## Results for crystals of space group I-4m2: density, mean nearest-neighbour distance and formation energy

The table lists the density, mean nearest-neighbour distance and formation energy of 12 crystals of space group I-4m2, calculated with PET-OMat-S in UPET 0.3.1.

```json
[
  {"crystal": "Y2GeS4", "density (g/cm³)": 3.771, "mean nearest-neighbour distance (Å)": 2.713, "formation energy (eV/atom)": -1.4863},
  {"crystal": "Al5In2N7", "density (g/cm³)": 4.564, "mean nearest-neighbour distance (Å)": 1.953, "formation energy (eV/atom)": -0.9675},
  {"crystal": "Zn3SeS2", "density (g/cm³)": 4.408, "mean nearest-neighbour distance (Å)": 2.387, "formation energy (eV/atom)": -0.7759},
  {"crystal": "Al5As2P3", "density (g/cm³)": 2.865, "mean nearest-neighbour distance (Å)": 2.411, "formation energy (eV/atom)": -0.5633},
  {"crystal": "LaCoAgSi2", "density (g/cm³)": 6.665, "mean nearest-neighbour distance (Å)": 2.614, "formation energy (eV/atom)": -0.4613},
  {"crystal": "Pb5TeS4", "density (g/cm³)": 5.557, "mean nearest-neighbour distance (Å)": 2.902, "formation energy (eV/atom)": -0.3590},
  {"crystal": "TaMnC", "density (g/cm³)": 11.099, "mean nearest-neighbour distance (Å)": 2.031, "formation energy (eV/atom)": -0.1336},
  {"crystal": "PdSiGe", "density (g/cm³)": 6.478, "mean nearest-neighbour distance (Å)": 2.613, "formation energy (eV/atom)": 0.0170},
  {"crystal": "SnSb", "density (g/cm³)": 6.843, "mean nearest-neighbour distance (Å)": 3.143, "formation energy (eV/atom)": 0.0417},
  {"crystal": "Al2H2C", "density (g/cm³)": 1.774, "mean nearest-neighbour distance (Å)": 1.809, "formation energy (eV/atom)": 0.1150},
  {"crystal": "TaNb3Si4C8", "density (g/cm³)": 5.561, "mean nearest-neighbour distance (Å)": 1.966, "formation energy (eV/atom)": 0.1939},
  {"crystal": "Si4C", "density (g/cm³)": 2.591, "mean nearest-neighbour distance (Å)": 2.133, "formation energy (eV/atom)": 0.2257}
]
```

Si4C had the highest formation energy, at 0.2257 eV/atom, and Y2GeS4 the lowest, at −1.4863 eV/atom. Sorting by the formation energy did not bring the mean nearest-neighbour distance into any clear order here. The 3 crystals that contain sulfur had a mean formation energy of −0.8737 eV/atom. The others had a mean of −0.1703 eV/atom.